Calculated elastic constant C13 and bulk modulus of crystals that contain nickel

For 10 crystals that contain nickel, the elastic constant C13 and bulk modulus were calculated in UPET with PET-OMat-S, and the table collects the results.

```json
[
  {"crystal": "Fe5NiTe6", "structure": "P-3m1", "C13 (GPa)": 12.82, "bulk modulus (GPa)": 34.8},
  {"crystal": "Ni2Bi3", "structure": "P-3m1", "C13 (GPa)": 52.27, "bulk modulus (GPa)": 61.3},
  {"crystal": "In2CoNiBi2", "structure": "R3m", "C13 (GPa)": 57.26, "bulk modulus (GPa)": 69.3},
  {"crystal": "Al3NiAg2", "structure": "P4/mmm", "C13 (GPa)": 90.52, "bulk modulus (GPa)": 102.6},
  {"crystal": "CoNiSiSn", "structure": "P4mm", "C13 (GPa)": 112.04, "bulk modulus (GPa)": 133.9},
  {"crystal": "CoNiPt", "structure": "P3m1", "C13 (GPa)": 115.59, "bulk modulus (GPa)": 207.9},
  {"crystal": "NiAg", "structure": "P4/mmm", "C13 (GPa)": 117.09, "bulk modulus (GPa)": 131.6},
  {"crystal": "NiCu4Ag2", "structure": "I4mm", "C13 (GPa)": 123.28, "bulk modulus (GPa)": 126.0},
  {"crystal": "Mn3Ni8Pt", "structure": "P4/mmm", "C13 (GPa)": 133.71, "bulk modulus (GPa)": 168.9},
  {"crystal": "Al3NiPtRh", "structure": "P4mm", "C13 (GPa)": 163.57, "bulk modulus (GPa)": 175.2}
]
```

The lowest elastic constant C13 in the table belonged to Fe5NiTe6 (12.82 GPa), the highest to Al3NiPtRh (163.57 GPa). Where the bulk modulus was higher, the elastic constant C13 was usually higher too. This did not hold for CoNiSiSn and NiCu4Ag2. CoNiSiSn had a higher bulk modulus (133.9 GPa, against 126.0 GPa for NiCu4Ag2), and yet its elastic constant C13 was lower: 112.04 GPa against 123.28 GPa. These results did not establish that all the crystals can be made, and some of them exist only on paper.